### Crystals of two elements: band gaps

This table lists the band gaps of 13 crystals of two elements. The values were calculated with HSE06 in PySCF. Before these calculations, all structures were relaxed with r2SCAN. The mean atomic mass column was not calculated. It comes from the formula of each crystal.

```json
[
  {"crystal": "CdSe (zinc blende)", "band gap (eV)": 1.17, "mean atomic mass (u)": 95.7},
  {"crystal": "BaP (P-6m2)", "band gap (eV)": 1.21, "mean atomic mass (u)": 84.2},
  {"crystal": "CaCl2 (fluorite)", "band gap (eV)": 6.30, "mean atomic mass (u)": 37.0},
  {"crystal": "CaC2 (I4/mmm)", "band gap (eV)": 2.47, "mean atomic mass (u)": 21.4},
  {"crystal": "SiC (wurtzite)", "band gap (eV)": 3.30, "mean atomic mass (u)": 20.0},
  {"crystal": "BaSb (P-6m2)", "band gap (eV)": 0.57, "mean atomic mass (u)": 129.5},
  {"crystal": "BaAs (P-6m2)", "band gap (eV)": 0.86, "mean atomic mass (u)": 106.1},
  {"crystal": "KCl (rock salt)", "band gap (eV)": 6.46, "mean atomic mass (u)": 37.3},
  {"crystal": "LaCl3 (P6_3/m)", "band gap (eV)": 5.68, "mean atomic mass (u)": 61.3},
  {"crystal": "CaTe (rock salt)", "band gap (eV)": 2.41, "mean atomic mass (u)": 83.8},
  {"crystal": "GaP (wurtzite)", "band gap (eV)": 2.11, "mean atomic mass (u)": 50.3},
  {"crystal": "Cu2Se (Pn-3m)", "band gap (eV)": 2.48, "mean atomic mass (u)": 68.7},
  {"crystal": "K3Bi (P6_3/mmc)", "band gap (eV)": 0.54, "mean atomic mass (u)": 81.6}
]
```

The band gap and the mean atomic mass seem to move in opposite directions. There may be exceptions to this. Comparing CdSe and K3Bi shows an exception. The band gap is larger for CdSe (1.17 eV) than for K3Bi (0.54 eV). The mean atomic mass, however, is higher for CdSe (95.7 u) than for K3Bi (81.6 u).